**Minimum direct gap and mean nearest-neighbour distance of crystals that contain platinum**

Listed are 9 crystals that contain platinum and their minimum direct gap and mean nearest-neighbour distance. The calculations used PBEsol and were carried out in CP2K.

| crystal | structure | minimum direct gap (eV) | mean nearest-neighbour distance (Å) |
|---|---|---|---|
| K2Pt | antifluorite | 1.4 | 3.23 |
| Hf4PdPt3Ge4 | P-43m | 1.0 | 2.64 |
| PtS | P4_2/mmc | 0.2 | 2.32 |
| BaPtS3 | P6_3/mmc | 0.8 | 2.58 |
| TiPtSi | half-Heusler | 1.8 | 2.53 |
| Na2PtH6 | Fm-3m | 4.4 | 1.85 |
| Pt2Sn2SeS7 | Cm | 0.8 | 2.43 |
| PtP2 | Pa-3 | 1.6 | 2.26 |
| HfPtSi | half-Heusler | 2.3 | 2.62 |

Na2PtH6 has the largest minimum direct gap in the table, 4.4 eV. The smallest minimum direct gap belongs to PtS, at 0.2 eV. Knowing the mean nearest-neighbour distance of a crystal here says little about its minimum direct gap. Taken as a group, the 3 crystals that contain sulfur have a mean minimum direct gap of 0.6 eV. The remaining crystals have a mean of 2.1 eV.